Minimum optical phonon frequency and formation energy for a set of crystals of space group Pmmm that contain tellurium

Collected here are the minimum optical phonon frequency and formation energy of 10 crystals of space group Pmmm that contain tellurium, as obtained from PET-OMAD-S calculations in UPET 0.3.1.

\begin{tabular}{lrr}
\hline
crystal & min. optical phonon at Γ (cm⁻¹) & formation energy (eV/atom) \\
\hline
Ge8Te7S & -117 & -0.0970 \\
Na6TeC & -86 & 0.2621 \\
Sn3Pb3Te5S & -68 & -0.3310 \\
Na6SiTe & -58 & -0.1734 \\
Sn8Te7S & -57 & -0.3020 \\
Na6GeTe & -57 & -0.2430 \\
Hf2SiGeTe8 & -56 & -0.1871 \\
Cd8Te7S & -31 & -0.2771 \\
Pb8Te7S & -31 & -0.3794 \\
Cu3TeC & 57 & 0.5232 \\
\hline
\end{tabular}

At one end of the range lies Cu3TeC, with a minimum optical phonon frequency of 57 cm⁻¹. At the other lies Ge8Te7S, with -117 cm⁻¹. Judging from these values, formation energy and minimum optical phonon frequency are not related in any evident manner. The minimum optical phonon frequency increases steadily through Ge8Te7S -117 cm⁻¹, Sn8Te7S -57 cm⁻¹, Pb8Te7S -31 cm⁻¹, where a single element descends its group.

Imaginary phonon frequencies appear in the table with a negative sign. Their presence indicates that the structure, as given, is not a stable form.